## The density of states near the Fermi level and net spin moment per atom of films with (101) faces

I ran PBE calculations in Quantum ESPRESSO 7.5 for 10 films with (101) faces, and the table collects the resulting density of states near the Fermi level and net spin moment per atom.

```
crystal         crystal structure                     film  DOS within 0.2 eV of the Fermi level (states/eV per atom)  net moment per atom (μB)
BaCo2As2(101)              I4/mmm                    7.6 Å                                                      0.565                       0.0
Cu3SeO2(101)                    –   8 Å, Se at the surface                                                      0.461                       0.0
CuRh2(101)                 I4/mcm                    5.5 Å                                                      1.794                       0.1
CaFe2AsP(101)                   –   7 Å, As at the surface                                                      0.829                       0.3
Ni2Pd(101)                 I4/mmm                    5.2 Å                                                      1.915                       0.6
SrFe2As2(101)              I4/mmm                    7.5 Å                                                      0.825                       0.7
FeAgAu2(101)                    –  10 Å, Fe at the surface                                                      0.818                       0.8
SrFe2BiAs(101)                  –   8 Å, Bi at the surface                                                      0.855                       0.9
BaMn2As2(101)              I4/mmm                    7.5 Å                                                      0.691                       1.1
FeNi(101)                  P4/mmm                   12.3 Å                                                      0.815                       1.7
```

The density of states near the Fermi level tells me little about the net spin moment per atom here. The two do not seem to be related in any clear way. With a density of states near the Fermi level of 0.829 states/eV per atom for CaFe2AsP(101) and 0.815 states/eV per atom for FeNi(101), the two are nearly alike in that respect. Their net spin moments per atom, 0.3 μB and 1.7 μB, are not. Ni2Pd(101) has the highest density of states near the Fermi level here (1.915 states/eV per atom), while Cu3SeO2(101) sits at the other end with 0.461 states/eV per atom.